# Crystals that contain chromium: maximum atomic spin moments

Calculated with LDA+U in GPAW 26.7.0, the maximum atomic spin moments of 7 crystals that contain chromium are collected in the table below. All calculations start from structures previously relaxed with PBEsol. The column of mean atomic mass needs no calculation, since it follows from the formula.

```
crystal    structure  max. spin moment of an atom (μB)  mean atomic mass (u)
Cr3Fe2O8         R3m                              4.03                  30.4
Cr3Fe2Se8        R3m                              3.53                  69.2
CrInF4         P-43m                              2.98                  40.5
TaCrO4        I4_1md                              2.81                  49.5
LiCrO2          C2/m                              2.78                  22.7
Cr2O3           R-3c                              2.77                  30.4
BaYCrCuO5       P4mm                              2.75                  46.9
```

At 4.03 μB, the maximum atomic spin moment of Cr3Fe2O8 is the largest in the set. That of BaYCrCuO5, 2.75 μB, is the smallest. Across this set, the mean atomic mass does not follow the maximum atomic spin moment in any clear way.